**Crystals that contain zirconium, minimum direct gaps from calculation**

For 10 crystals that contain zirconium, minimum direct gaps were computed at the PBEsol level using CP2K and are summarized in the table. All structures had been relaxed with LDA prior to these calculations. Mean atomic masses are derived from the formulae and do not result from the calculations.

```
crystal	structure	minimum direct gap (eV)	mean atomic mass (u)
ZrHfO4	Pmmn	4.30	55.6
ZrHfGe2O6	P4/mmm	1.51	51.1
Zr2HfO6	Immm	3.74	50.8
ZrWO5	I4mm	1.32	50.7
Sr3ZrHfTiO9	Amm2	2.95	48.3
ZrO2	P4_2/nmc	4.19	41.1
ZrO2	Pca2_1	4.04	41.1
ZrGeO4	Pmmn	1.35	38.0
ZrTiO4	Pmmn	2.29	33.8
ZrSiO4	Pmmn	2.51	30.6
```

Mean atomic mass varies independently of minimum direct gap across the listed crystals, as far as the table shows.